Here we collect the mean nearest-neighbour distance and density of 10 crystals that contain tin. The values come from calculations with PBEsol, run in CP2K 2026.2. The mean atomic mass is set by the formula of each crystal. The calculations do not affect it.

```
crystal	mean nearest-neighbour distance (Å)	density (g/cm³)	mean atomic mass (u)
TiSnPb2O6 (Amm2)	2.07	8.287	68
Ge18SnC5 (P31m)	2.20	5.433	62
ScInSnC2 (P-4m2)	2.42	4.899	61
Si2GeSn (Pm)	2.45	4.153	62
SiSn (R3m)	2.55	4.368	73
Al3Ni4Sn (Im-3m)	2.56	6.995	54
HfNi2Sn (Heusler)	2.70	11.301	104
Hg2Sn2PbS5 (I4/mmm)	2.73	7.084	101
CuAu3Sn4 (Pmma)	2.77	10.475	141
InAu2Sn (P-6m2)	2.81	11.578	157
```

- The mean nearest-neighbour distance is largest for InAu2Sn, at 2.81 Å. It is smallest for TiSnPb2O6, at 2.07 Å.
- In most cases, a larger mean nearest-neighbour distance comes with a higher mean atomic mass.
- An exception is Al3Ni4Sn. Its mean nearest-neighbour distance of 2.56 Å is larger than the 2.07 Å of TiSnPb2O6. Its mean atomic mass of 54 u is lower than the 68 u of TiSnPb2O6.